This table holds longitudinal speed of sound, Debye temperature, bulk modulus and Young's modulus for 8 crystals that contain silicon, all calculated in MACE 0.3.16 at the MACE-MPA-0 level.

```
crystal      structure  longitudinal speed of sound (km/s)  elastic Debye temperature (K)  bulk modulus (GPa)  Young's modulus (GPa)
HfSi5N8             Pm                                8.29                         608.21              205.20                  200.6
PdIr3SiGe         Pmma                                4.70                         290.61              241.26                  183.0
Si2Ge2SnC         P3m1                                5.27                         335.52               82.33                   90.5
ZrTa2NbSi8        Amm2                                6.58                         500.62              172.36                  248.2
ZrSiN2O             Cc                                7.06                         448.45              121.05                  105.3
AlNi12SiGe2     I4/mmm                                5.89                         460.88              182.65                  210.3
NbNiSi        P4_2/mmc                                5.48                         322.93              145.39                  102.1
FeCoSi4           R-3m                                6.70                         415.91              162.90                  113.2
```

As a rule, the Young's modulus is higher in crystals whose bulk modulus is higher. PdIr3SiGe and ZrTa2NbSi8 break the pattern. Bulk modulus: 241.26 GPa for PdIr3SiGe, 172.36 GPa for ZrTa2NbSi8. Young's modulus: 183.0 GPa for PdIr3SiGe, 248.2 GPa for ZrTa2NbSi8, so the Young's modulus of PdIr3SiGe is lower. The highest Young's modulus in the table belongs to ZrTa2NbSi8 (248.2 GPa), the lowest to Si2Ge2SnC (90.5 GPa).